We consider 9 crystals of space group P2/m. Their mean nearest-neighbour distance, density and formation energy were calculated with UPET at the PET-MAD-S 1.6 level and are listed below.

```
crystal    mean nearest-neighbour distance (Å)  density (g/cm³)  formation energy (eV/atom)
BaSiF6                                  1.9822            4.237                     −2.9336
AlSbP2F2                                2.0475            3.590                     −1.0896
YSc4BN6                                 2.1152            4.466                     −1.4207
Ti2NbMoC4                               2.1749            6.591                     −0.7194
Sc2AlInN4                               2.1754            5.486                     −1.3771
Y2ScAlN4                                2.2558            5.165                     −1.7394
Al5Cu                                   2.6883            3.662                     −0.0369
ReW3                                    2.7225           19.625                      0.0266
AlAg5                                   2.8107            9.229                     −0.0021
```

As the mean nearest-neighbour distance increases, the formation energy mostly increases too. Compare Y2ScAlN4 with AlSbP2F2. The mean nearest-neighbour distance is larger for Y2ScAlN4 (2.2558 Å, against 2.0475 Å), while the formation energy of Y2ScAlN4 is lower (−1.7394 eV/atom, against −1.0896 eV/atom). AlAg5 shows the largest mean nearest-neighbour distance in the table (2.8107 Å), while the smallest belongs to BaSiF6 (1.9822 Å).